**Table of density of states near the Fermi level and change in volume per atom for point defects in crystals that contain oxygen**

The table below lists the density of states near the Fermi level and change in volume per atom of 9 point defects in crystals that contain oxygen. All values were calculated with vdW-DF-cx in SIESTA 5.4.2.

```
crystal    crystal structure                      defect  DOS within 0.4 eV of the Fermi level (states/eV per atom)  change in volume (%)
ZnCuO2                   R3m                    14.3% In                                                       0.58                  2.81
IrO2                P4_2/mnm  Ca-doped, cell of 24 atoms                                                       0.53                  3.75
Ir3WO8                  Cmmm  As-doped, cell of 24 atoms                                                       0.40                  5.38
Ba2TiRuO6             P4/mmm                     8.33% H                                                       0.33                  1.30
TaIrO4                Pmn2_1  La-doped, cell of 24 atoms                                                       0.27                  5.80
LiO8                    C2/m   N-doped, cell of 36 atoms                                                       0.26                  1.19
LiInO                 P4/mmm   F-doped, cell of 24 atoms                                                       0.15                  1.38
GaAgSO                  Pmm2                      25% Cl                                                       0.14                  0.99
SnO                   P4/nmm                    12.5% Sb                                                       0.14                 -3.45
```

Broadly, the change in volume per atom follows the density of states near the Fermi level: a higher density of states near the Fermi level mostly goes with a larger change in volume per atom. One exception is ZnCuO2 with 14.3% In. Its density of states near the Fermi level is higher than that of La-doped TaIrO4 (0.58 states/eV per atom against 0.27 states/eV per atom), yet its change in volume per atom is smaller (2.81 % against 5.80 %). Averaged over the 3 crystals that contain iridium, the change in volume per atom is 4.98 %, compared with 0.70 % for the rest. Of the crystals listed, La-doped TaIrO4 has the largest change in volume per atom, at 5.80 %, and SnO with 12.5% Sb has the smallest change in volume per atom, at -3.45 %.